Here are 6 nickel-doped crystals, each with its gap between filled and empty levels and substitution energy. The numbers come from calculations with PBE, run in VASP.

| crystal | crystal structure | defect | gap between filled and empty levels (eV) | substitution energy (eV) |
|---|---|---|---|---|
| SrMn2O4 | I4_1/a | Ni-doped, cell of 28 atoms | 0.07 | 2.317 |
| Sr2ZrTiO6 | I4/m | Ni-doped, cell of 40 atoms | 0.68 | 7.962 |
| Ba2TiSnO6 | Fm-3m | Ni-doped, cell of 40 atoms | 0.08 | 4.222 |
| MgZn2O3 | Cmc2_1 | Ni-doped, cell of 24 atoms | 0.23 | 2.233 |
| CuInS2 | I-42d | Ni-doped, cell of 32 atoms | 0.00 | 0.557 |
| TiFeO3 | R3c | Ni-doped, cell of 40 atoms | 0.03 | 0.480 |

Crystals with a larger gap between filled and empty levels tend to have a higher substitution energy as well. Ni-doped MgZn2O3 and Ni-doped SrMn2O4 go against this tendency. Ni-doped MgZn2O3 has the larger gap between filled and empty levels, 0.23 eV against 0.07 eV. Yet its substitution energy is lower, 2.233 eV against 2.317 eV.

The defects are all neutral. Their energies are given for atoms exchanged with the pure elements.